Below are the estimated Vickers hardness, transverse speed of sound and maximum zone-centre phonon frequency without LO shift for 8 crystals of space group Pm. All values are my own calculations, done with PET-OMat-S in UPET.

| crystal | estimated Vickers hardness (GPa) | transverse speed of sound (km/s) | max. phonon at Γ, no LO shift (cm⁻¹) |
|---|---|---|---|
| Si5SnN8 | 13.3 | 4.8 | 1064.8 |
| Al4PN3 | 13.1 | 5.4 | 704.3 |
| AlGa5As5N | 6.3 | 2.9 | 483.4 |
| Al2AsP | 6.5 | 3.8 | 421.3 |
| Al8SbAs7 | 5.8 | 3.2 | 367.0 |
| AlGa5SbAs5 | 5.4 | 2.7 | 347.2 |
| GaIn3Sb2AsP | 3.9 | 2.2 | 299.8 |
| AlGaIn2Sb4 | 3.3 | 2.1 | 284.7 |

I get the highest maximum zone-centre phonon frequency without LO shift for Si5SnN8, at 1064.8 cm⁻¹, and the lowest maximum zone-centre phonon frequency without LO shift for AlGaIn2Sb4, at 284.7 cm⁻¹. As a rule in this table, a higher estimated Vickers hardness goes together with a higher maximum zone-centre phonon frequency without LO shift. Al2AsP and AlGa5As5N go against this. Al2AsP has the higher estimated Vickers hardness of the two, 6.5 GPa compared with 6.3 GPa, but its maximum zone-centre phonon frequency without LO shift, 421.3 cm⁻¹, is lower than the 483.4 cm⁻¹ of AlGa5As5N. Si5SnN8 and Al4PN3 have nearly the same estimated Vickers hardness (13.3 GPa and 13.1 GPa) but clearly different maximum zone-centre phonon frequencies without LO shift: 1064.8 cm⁻¹ and 704.3 cm⁻¹.